The table lists the mean nearest-neighbour distance, formation energy and density of 8 crystals that contain titanium, calculated with r2SCAN in VASP.

| crystal | structure | mean nearest-neighbour distance (Å) | formation energy (eV/atom) | density (g/cm³) |
|---|---|---|---|---|
| Ti2SiGe3 | Pc | 2.580 | -0.416 | 6.2 |
| HfTi3AlN3 | P-6m2 | 2.215 | -1.646 | 6.8 |
| Ti6InSn | Pm-3 | 2.692 | -0.247 | 6.0 |
| TiNb | Pmmn | 2.759 | 0.084 | 6.5 |
| Ti6TaNbSi8 | Pmm2 | 2.596 | -0.467 | 5.5 |
| BaTiS3 | P4mm | 2.542 | -1.908 | 4.1 |
| Ti5SeS3 | Cm | 2.485 | -1.363 | 4.5 |
| TiWC | Pna2_1 | 2.104 | -0.543 | 10.8 |

The formation energy ranges from -1.908 eV/atom for BaTiS3 to 0.084 eV/atom for TiNb. Ranked by formation energy, the crystals largely follow the same ranking in mean nearest-neighbour distance, but the match is not exact. The tendency does not hold for TiWC and BaTiS3. Although TiWC has a higher formation energy (-0.543 eV/atom against -1.908 eV/atom), its mean nearest-neighbour distance is smaller (2.104 Å against 2.542 Å).